### Computed change in volume per atom, substitution energy and distance to the site's neighbours, point defects in crystals that contain tantalum

This page collects change in volume per atom, substitution energy and distance to the site's neighbours for 8 point defects in crystals that contain tantalum. All values come from MACE-MPA-0 calculations in MACE.

```
crystal   crystal structure                      defect  change in volume (%)  substitution energy (eV)  mean distance to neighbours (Å)
Ca2Ta2O7              Fd-3m   S-doped, cell of 44 atoms                   2.6                       4.8                           2.3422
TaMo4                  I4/m  Hf-doped, cell of 25 atoms                   0.6                       0.1                           2.8015
TaNb3N4                  Cm   C-doped, cell of 24 atoms                   0.5                       2.1                           2.2351
TaRe2                I4/mmm  Mo-doped, cell of 27 atoms                   0.3                      -0.4                           2.7428
TaNbN2               Cmc2_1  Ti-doped, cell of 32 atoms                  -0.6                      -0.7                           2.2158
HfTaNbC3               I4mm   W-doped, cell of 30 atoms                  -0.7                       1.2                           2.2384
TaNbC                  P3m1   V-doped, cell of 27 atoms                  -0.9                       0.2                           2.1190
TaSi3C4                P3m1   B-doped, cell of 32 atoms                  -2.0                       1.7                           1.7809
```

Of all crystals in the table, Hf-doped TaMo4 has the largest distance to the site's neighbours (2.8015 Å) and B-doped TaSi3C4 the smallest (1.7809 Å). As a rule, where the distance to the site's neighbours is larger, the change in volume per atom is larger too. Compare Hf-doped TaMo4 with S-doped Ca2Ta2O7: Hf-doped TaMo4 has the larger distance to the site's neighbours, 2.8015 Å against 2.3422 Å, while its change in volume per atom of 0.6 % is smaller than the 2.6 % of S-doped Ca2Ta2O7. The 3 crystals that contain carbon have a mean distance to the site's neighbours of 2.0461 Å, the others one of 2.4675 Å. The defects are neutral, and their energies refer to atoms exchanged with the pure elements.